### Computed density, band gap and density of states near the Fermi level for a set of crystals that contain nitrogen

The table below lists the density, band gap and density of states near the Fermi level of 15 crystals that contain nitrogen, as calculated with MS2 in GPAW.

```
crystal     structure  density (g/cm³)  band gap (eV)  DOS within 0.2 eV of the Fermi level (states/eV per atom)
RuWCN            Pmm2            12.91          0.000                                                       0.63
MoN           WC type             9.13          0.000                                                       0.54
TiN           WC type             5.26          0.000                                                       0.53
WN            WC type            16.31          0.000                                                       0.50
TiN         rock salt             5.41          0.000                                                       0.40
ZrN         rock salt             7.34          0.000                                                       0.33
HfN         rock salt            13.95          0.000                                                       0.30
BN            WC type             3.56          0.000                                                       0.20
InN           WC type             8.26          0.000                                                       0.12
Ga3InAs2N2         Pm             5.81          0.000                                                       0.11
GaB2SbN4         Amm2             5.75          0.000                                                       0.10
NbN           WC type             8.27          0.000                                                       0.09
TaWCN            Pmm2            15.44          0.000                                                       0.07
TaN           WC type            15.17          0.000                                                       0.03
LuN         rock salt            12.02          0.000                                                       0.03
```

The lowest density was calculated for BN, 3.56 g/cm³, whereas WN reaches the highest density in the set, 16.31 g/cm³. When the density is compared with the density of states near the Fermi level across the table, no systematic trend emerges. In TiN (rock salt) 5.41 g/cm³, ZrN 7.34 g/cm³, HfN 13.95 g/cm³, where one element is exchanged for successive members of the same group, the density grows from each compound to the next.